# Crystals that contain ruthenium and their calculated net spin moment per atom, degree of spin polarisation near the Fermi level and density of states near the Fermi level

Listed in this table are 6 crystals that contain ruthenium, together with their net spin moment per atom, degree of spin polarisation near the Fermi level and density of states near the Fermi level. All values were calculated with r2SCAN+rVV10 using VASP. Structural relaxation preceded these calculations and was carried out with r2SCAN.

| crystal | structure | net moment per atom (μB) | degree of spin polarisation (%) | DOS within 0.2 eV of the Fermi level (states/eV per atom) |
|---|---|---|---|---|
| TaRuPb2O6 | P4/mmm | 0.10 | 93.5 | 0.2 |
| Sr2RuSnO6 | P4/mmm | 0.20 | 91.7 | 0.2 |
| Sr2ZrRuO6 | P4/mmm | 0.21 | 87.0 | 0.2 |
| Ba2ZrRuO6 | P4/mmm | 0.22 | 82.7 | 0.2 |
| Co3NiRu | R3m | 1.32 | 30.4 | 1.0 |
| CoRu7 | P-6m2 | 0.22 | 4.8 | 0.8 |

As a rule, the degree of spin polarisation near the Fermi level and the net spin moment per atom move in opposite directions in this table, although individual crystals may depart from this. An exception is found in Co3NiRu and CoRu7. The degree of spin polarisation near the Fermi level of Co3NiRu is higher (30.4 % against 4.8 %), but its net spin moment per atom, at 1.32 μB, is larger than that of CoRu7, at 0.22 μB. The values of net spin moment per atom lie between 0.10 μB, found for TaRuPb2O6, and 1.32 μB, found for Co3NiRu.